The following values of bulk modulus, electronic permittivity, Debye temperature and shear modulus for 9 crystals of three elements are calculated, not measured. The calculations used PBEsol as implemented in Quantum ESPRESSO.

| crystal | structure | bulk modulus (GPa) | electronic relative permittivity | elastic Debye temperature (K) | shear modulus (GPa) |
|---|---|---|---|---|---|
| GeSiC2 | R3m | 181.7 | 7.48 | 835 | 148.4 |
| Be2TeSe | I-42d | 69.6 | 6.99 | 383 | 46.9 |
| Sr2TeSe | P4/mmm | 39.7 | 5.87 | 234 | 24.9 |
| PbClF | P4/nmm | 57.6 | 4.79 | 210 | 21.2 |
| NaLi3I4 | Pm-3m | 20.9 | 4.05 | 192 | 12.8 |
| K3AgCl4 | Pm-3m | 24.3 | 3.06 | 218 | 10.9 |
| Cs2RbI3 | P-3m1 | 13.1 | 3.46 | 121 | 7.7 |
| CsRb2I3 | P-3m1 | 13.4 | 3.42 | 124 | 7.6 |
| CsAg2I3 | Cmcm | 11.6 | 4.35 | 100 | 5.4 |

Of the crystals listed, GeSiC2 has the highest electronic permittivity (7.48) and K3AgCl4 the lowest (3.06). There is a broad tendency for the shear modulus and the electronic permittivity to rise together, with some exceptions. Compare K3AgCl4 and CsAg2I3: the shear modulus is higher for K3AgCl4 (10.9 GPa as opposed to 5.4 GPa), yet the electronic permittivity of K3AgCl4 is lower, at 3.06 against 4.35.